Calculated Young's modulus, mean nearest-neighbour distance and bulk modulus, crystals of space group Pmm2

For 14 crystals of space group Pmm2 I ran PET-OMat-S calculations in UPET. The table gives the resulting Young's modulus, mean nearest-neighbour distance and bulk modulus. The mean atomic mass column comes straight from the formula.

\begin{tabular}{lrrrr}
\hline
crystal & Young's modulus (GPa) & mean atomic mass (u) & mean nearest-neighbour distance (Å) & bulk modulus (GPa) \\
\hline
Al2In4As3P3 & 81.97 & 69.24 & 2.53 & 59.6 \\
Ni3Pd2PtRu2 & 219.87 & 98.27 & 2.62 & 206.2 \\
Co2NiAg & 130.40 & 71.11 & 2.50 & 149.7 \\
LaYRh2As2 & 61.22 & 97.25 & 2.67 & 107.2 \\
MnNi6Pt & 190.59 & 75.27 & 2.52 & 177.5 \\
Al6Co2CuPt3 & 152.09 & 77.38 & 2.54 & 165.6 \\
Al2Ga2AsP3 & 113.87 & 45.16 & 2.40 & 74.4 \\
AlGa3SbP3 & 100.98 & 56.35 & 2.42 & 66.0 \\
Nb5VCoRh & 228.41 & 84.66 & 2.58 & 193.4 \\
Al2GaInAsP3 & 100.71 & 50.79 & 2.41 & 70.6 \\
TiCo3Ni3W & 288.00 & 73.07 & 2.51 & 217.9 \\
CdPbSeS & 38.91 & 107.66 & 2.74 & 28.8 \\
Al2In2AsP3 & 91.98 & 56.43 & 2.45 & 67.0 \\
AlGa3SbAs3 & 89.13 & 72.83 & 2.51 & 56.2 \\
\hline
\end{tabular}

The mean nearest-neighbour distance is largest for CdPbSeS, with 2.74 Å, and smallest for Al2Ga2AsP3, with 2.40 Å. A higher mean atomic mass tends to go with a larger mean nearest-neighbour distance, though not in every case. One exception: TiCo3Ni3W has a higher mean atomic mass than Al2In4As3P3, 73.07 u against 69.24 u, but its mean nearest-neighbour distance is smaller, 2.51 Å against 2.53 Å.